# On the density of states near the Fermi level and change in volume per atom of point defects in crystals that contain copper

The table below collects the density of states near the Fermi level and change in volume per atom of 12 point defects in crystals that contain copper, all of which were calculated with PBE in VASP.

```
crystal,crystal structure,defect,DOS within 0.4 eV of the Fermi level (states/eV per atom),change in volume (%)
Cu3Sn2Bi,P-3m1,25% As,0.40,-2.43
Cu2BiSb,P-6m2,"25% Cd, −2% biaxial strain in the (0001) plane",0.36,-1.84
MgAl2Cu,Cmcm,25% Ni,0.31,-1.15
Ti2Al3Cu,Cm,5.56% Zn,0.74,-0.15
Mg6CuSn,Amm2,4.17% In,0.39,0.20
AlCuPt2,P4/mmm,"Ga-doped, cell of 32 atoms",0.23,0.27
Cu3Pt,Cu3Au type,"Ga-doped, cell of 32 atoms",0.33,0.56
AlCu,WC type,"Ge-doped, cell of 36 atoms",0.26,0.62
MgCu2,cubic Laves,"Zn-doped, cell of 24 atoms",0.38,0.69
Be2Cu,cubic Laves,6.25% Pd,0.16,0.76
CoNiCu,P3m1,25% Fe,1.00,0.79
ZnCu4,I4/m,16.7% Au,0.31,1.29
```

The change in volume per atom offers little guidance as to the density of states near the Fermi level here, since the two show no clear connection across the table. Of all the crystals listed, CoNiCu with 25% Fe shows the highest density of states near the Fermi level (1.00 states/eV per atom), while the lowest density of states near the Fermi level belongs to Be2Cu with 6.25% Pd (0.16 states/eV per atom).